# Crystals of space group I-4m2 that contain sulfur: band gap and density

This table contains calculated band gap and density for 11 crystals of space group I-4m2 that contain sulfur. Method: PBE. Program: VASP.

| crystal | band gap (eV) | density (g/cm³) |
|---|---|---|
| Mg2ZnS3 | 2.78 | 2.634 |
| Mg2CdS3 | 2.38 | 2.963 |
| Mg2Zn3S5 | 2.42 | 3.155 |
| BeCdS4 | 0.00 | 3.590 |
| Be3Se2S | 2.72 | 3.665 |
| MgCd2S3 | 1.66 | 3.800 |
| Zn2CdS3 | 1.54 | 4.271 |
| ZnCd2S3 | 1.24 | 4.465 |
| Cd3SeS2 | 0.80 | 4.844 |
| Cd3Se2S | 0.63 | 5.104 |
| Zr3S2 | 0.00 | 5.148 |

Across the table, the density ranges from 2.634 g/cm³ for Mg2ZnS3 to 5.148 g/cm³ for Zr3S2. Crystals with a larger band gap tend to have a lower density. An exception is ZnCd2S3: its band gap is larger than that of BeCdS4 (1.24 eV against 0.00 eV), but its density is higher (4.465 g/cm³ against 3.590 g/cm³). Be3Se2S and Mg2CdS3 also depart from the tendency. Be3Se2S has the larger band gap (2.72 eV vs. 2.38 eV) but the higher density (3.665 g/cm³ vs. 2.963 g/cm³). Splitting the table into the 4 crystals that contain magnesium and the rest gives a mean density of 3.138 g/cm³ for the first group and 4.441 g/cm³ for the second.